# Computed Drude plasma energy, basal-plane phonon-limited resistivity at 300 K and Young's modulus of crystals that contain tantalum

The calculations covered 6 crystals that contain tantalum. They were done in the unnamed plane-wave code with r2SCAN. The table records the Drude plasma energy, basal-plane phonon-limited resistivity at 300 K and Young's modulus for each.

```
crystal	structure	Drude plasma energy (eV)	basal-plane phonon-limited resistivity at 300 K (μΩ cm)	Young's modulus (GPa)
TaMoN	R3m	4.34	50.9	160.39
TaW2	I4/mmm	6.59	4.0	325.04
TaNbSi	P3m1	4.71	18.7	112.39
TaVN	P3m1	5.26	19.8	340.70
TiTaRu2	P4/mmm	4.50	37.3	243.84
TiTaC2	P4/mmm	6.43	15.6	553.67
```

TiTaC2 had the highest Young's modulus in the table, 553.67 GPa. TaNbSi had the lowest, 112.39 GPa. Drude plasma energy and Young's modulus tended to rise together. A higher Drude plasma energy usually came with a higher Young's modulus. The tendency failed for TaW2 and TaVN. TaW2 had a higher Drude plasma energy (6.59 eV against 5.26 eV). But its Young's modulus of 325.04 GPa was lower than the 340.70 GPa of TaVN.